Calculated density of states near the Fermi level and maximum atomic spin moment of films that contain cobalt

For 9 films that contain cobalt, the density of states near the Fermi level and maximum atomic spin moment given here were obtained from HSE06 calculations carried out with the unnamed plane-wave code. The calculations start from structures that had already been relaxed with PBEsol.

| crystal | crystal structure | film | DOS within 0.2 eV of the Fermi level (states/eV per atom) | max. spin moment of an atom (μB) |
|---|---|---|---|---|
| Al2GaCo3(110) | P4/mmm | 4.0 Å | 0.24 | 1.7 |
| Mn5Al3Co10Sn2(110) | – | 10 Å, Sn at the surface | 0.27 | 3.7 |
| Mn2GaCo(110) | F-43m | 6.0 Å | 0.27 | 4.0 |
| CrFeCoGe(110) | F-43m | 4.0 Å | 0.31 | 3.5 |
| Al4Co3Ni2Ru3(100) | P2/m | 12.1 Å | 0.32 | 1.8 |
| Co3Ir2(0001) | – | 10 Å, Ir at the surface | 0.38 | 2.1 |
| Ta10CoRuMo8(110) | – | 9 Å, Ru at the surface | 0.51 | 1.8 |
| TiNbCo(001) | – | 10 Å, Nb at the surface | 0.51 | 1.8 |
| Zn2Co3Pt15(111) | – | 11 Å, Zn at the surface | 0.52 | 2.5 |

The maximum atomic spin moment and the density of states near the Fermi level show no clear relation to each other in this table. Of all the crystals in the table, Mn2GaCo(110) shows the largest maximum atomic spin moment (4.0 μB) and Al2GaCo3(110) the smallest (1.7 μB).